Crystals of space group Cmmm: density of states near the Fermi level, volume per atom, density and formation energy

The values in the following table are density of states near the Fermi level, volume per atom, density and formation energy for 10 crystals of space group Cmmm, all computed with r2SCAN in the unnamed code.

| crystal | DOS within 0.2 eV of the Fermi level (states/eV per atom) | volume per atom (Å³) | density (g/cm³) | formation energy (eV/atom) |
|---|---|---|---|---|
| LaNiHgSi | 0.6 | 20.559 | 8.608 | -0.55 |
| TiNbO4 | 0.6 | 11.110 | 5.101 | -3.04 |
| Al3Rh5 | 0.5 | 13.517 | 9.144 | -0.79 |
| TiW7 | 0.5 | 15.919 | 17.403 | -0.02 |
| Al7Ru | 0.4 | 14.975 | 4.019 | -0.20 |
| ZrHfNb2N4 | 0.4 | 11.276 | 9.417 | -1.51 |
| ZrTaCo4Si4 | 0.4 | 12.844 | 8.019 | -0.59 |
| InSbSe4 | 0.4 | 27.974 | 5.466 | -0.15 |
| ZrHf2NbN4 | 0.4 | 11.486 | 10.791 | -1.71 |
| Al3Cu5 | 0.2 | 12.471 | 6.636 | -0.21 |

Knowing the density of a crystal here says little about its density of states near the Fermi level. TiW7 has the highest density here, at 17.403 g/cm³, and Al7Ru the lowest, at 4.019 g/cm³.